Calculated values of surface energy, ionisation energy and electron affinity for 14 films that contain nitrogen follow. Method: PBEsol. Program: GPAW.

```
crystal         crystal structure    film  surface energy (J/m²)  ionisation energy (eV)  electron affinity (eV)
SrZn2N2(110)                 P2/m  10.2 Å                  0.159                    3.26                    3.25
H4BrN(110)                  P-43m   8.4 Å                  0.191                    5.57                    1.81
In3AsPN(11-20)               P3m1   8.0 Å                  0.437                    5.11                    4.51
Al2PN(11-20)                 P3m1   3.5 Å                  0.506                    5.76                    3.18
B2PN(11-20)                   R3m   8.7 Å                  0.609                    4.82                    4.71
GaInAsN(11-20)               P3m1   7.5 Å                  0.615                    5.08                    4.47
YNbSN2(11-20)               P-6m2   3.6 Å                  0.895                    6.11                    4.75
Ge2PNO(010)                    Cc  12.4 Å                  0.958                    5.70                    4.39
MgSnN2(11-20)                 R3m   5.1 Å                  1.503                    4.96                    4.80
Al4N3F3(100)                   C2  16.2 Å                  1.864                    4.82                    3.13
MgSiN2(110)                 I-42d  14.7 Å                  2.199                    5.36                    2.59
ZnSiN2(11-20)                R-3m   7.1 Å                  2.365                    4.60                    4.36
AlB2N3(100)                 I-4m2   4.1 Å                  2.618                    5.30                    5.27
NbN(110)                   I4_1md   6.1 Å                  3.136                    2.98                    2.85
```

No clear relation between the ionisation energy and the electron affinity is seen in this table. MgSiN2(110) (5.36 eV) and AlB2N3(100) (5.30 eV) match in ionisation energy. Their electron affinity differs: 2.59 eV for MgSiN2(110), 5.27 eV for AlB2N3(100).